I run PBE calculations in the unnamed code for 13 crystals of three elements, and the table shows the resulting formation energy and volume per atom. No calculation goes into the mean atomic mass. The formula fixes it.

| crystal | structure | mean atomic mass (u) | formation energy (eV/atom) | volume per atom (Å³) |
|---|---|---|---|---|
| NiSiC | half-Heusler | 32.9 | 0.848 | 10.81 |
| CuAu3I4 | R-3m | 145.3 | 0.065 | 26.60 |
| CuAg11Sn4 | Fmm2 | 107.8 | -0.006 | 19.06 |
| Fe5Ni4Pt | Pmmm | 70.9 | -0.087 | 11.92 |
| Hf2Si3C5 | P3m1 | 50.1 | -0.117 | 12.68 |
| ZnNiCu2 | P4/mmm | 62.8 | -0.121 | 12.02 |
| ZnHg5S6 | Pm | 105.1 | -0.249 | 25.64 |
| GaAlAs2 | P-4m2 | 61.6 | -0.418 | 23.61 |
| Al6CuPt2 | I4/mmm | 68.4 | -0.658 | 17.08 |
| Na3PSe4 | I-43m | 52.0 | -0.759 | 25.17 |
| HfNb5N6 | C2/m | 60.6 | -1.111 | 11.01 |
| Sc3GaN4 | I4/mmm | 32.6 | -1.365 | 11.14 |
| SiGe3O8 | P2/m | 31.2 | -1.815 | 9.31 |

CuAu3I4 has the largest volume per atom in the table, 26.60 Å³, and SiGe3O8 the smallest, 9.31 Å³. As a rule, though not a strict one, a crystal with a larger volume per atom also has a higher mean atomic mass. Against this tendency, Na3PSe4 has a larger volume per atom than Fe5Ni4Pt (25.17 Å³ against 11.92 Å³) and yet a lower mean atomic mass (52.0 u against 70.9 u). The crystals that contain silicon (3 of them) have a mean volume per atom of 10.93 Å³, the others one of 18.32 Å³. ZnHg5S6 and Na3PSe4 have nearly the same volume per atom, 25.64 Å³ and 25.17 Å³, but their mean atomic mass differs clearly: 105.1 u against 52.0 u.